For 11 crystals that contain vanadium, net spin moment per atom and formation energy were calculated with PBE+U in VASP, and the table gives the results.

| crystal | net moment per atom (μB) | formation energy (eV/atom) |
|---|---|---|
| Ba2VO3F (P4/nmm) | 0.286 | -3.13 |
| CaLiVO4 (Cmcm) | 0.000 | -2.83 |
| VPO4F (C2/c) | 0.143 | -2.71 |
| V2Be2GeO7 (P-42_1m) | 0.000 | -2.49 |
| K2V5O10 (P1) | 0.059 | -2.45 |
| CaV3FeO8 (Cmc2_1) | 0.231 | -2.44 |
| Ba2VNiO6 (Fm-3m) | 0.100 | -2.44 |
| VMn2Cr3O8 (C2/m) | 0.071 | -2.35 |
| BaV4In2O12 (I-4) | 0.000 | -2.30 |
| LiVZnO4 (P4_122) | 0.000 | -2.24 |
| K6V6NiO14 (R-3) | 0.444 | -2.16 |

The table shows no clear tendency connecting formation energy with net spin moment per atom.